Listed below are shear modulus, bulk modulus, lattice parameter c and elastic constant C11 for 6 crystals of space group R-3c. None of the values is measured, since all come from r2SCAN+rVV10 calculations in the unnamed plane-wave code.

\begin{tabular}{lrrrr}
\hline
crystal & shear modulus (GPa) & bulk modulus (GPa) & c (Å) & C11 (GPa) \\
\hline
In2S3 & 28.09 & 86.18 & 17.6402 & 136 \\
Al2S3 & 60.51 & 108.31 & 16.3301 & 196 \\
InBO3 & 78.17 & 179.40 & 15.4188 & 345 \\
Sc2O3 & 89.68 & 192.85 & 14.1727 & 338 \\
GaBO3 & 119.86 & 220.45 & 14.1349 & 467 \\
Al2O3 & 166.89 & 259.52 & 12.9755 & 505 \\
\hline
\end{tabular}

The ranking by lattice parameter c is the exact inverse of the ranking by bulk modulus for every crystal in the table. In2S3 shows the largest lattice parameter c in the table, with 17.6402 Å. Al2O3 lies at the other end, with 12.9755 Å.